Computed Debye temperature, elastic constant C33 and elastic constant C12 for crystals of two elements

Here we look at 6 crystals of two elements. For each one, PBEsol calculations in the unnamed code gave the Debye temperature, elastic constant C33 and elastic constant C12 shown in the table.

| crystal | structure | elastic Debye temperature (K) | C33 (GPa) | C12 (GPa) |
|---|---|---|---|---|
| Th3Pb2 | P4/mbm | 189.77 | 108.8 | 59 |
| AuSn | NiAs type | 168.86 | 169.2 | 83 |
| Hf5Se4 | I4/m | 265.85 | 171.0 | 61 |
| CoSn | P6/mmm | 390.11 | 288.8 | 111 |
| V8Pt | I4/mmm | 409.84 | 297.2 | 152 |
| Nb2Ni | I4/mcm | 366.84 | 332.6 | 181 |

The Debye temperature ranges from 168.86 K for AuSn up to 409.84 K for V8Pt. As a rule, the higher the elastic constant C33, the higher the Debye temperature, though not without exceptions. Not every pair follows this. For AuSn and Th3Pb2 the elastic constant C33 is 169.2 GPa and 108.8 GPa, and the Debye temperature is 168.86 K and 189.77 K, so AuSn has the higher elastic constant C33 but the lower Debye temperature. Compare AuSn and Hf5Se4: the elastic constant C33 is almost equal (169.2 GPa against 171.0 GPa), while the Debye temperature is 168.86 K against 265.85 K.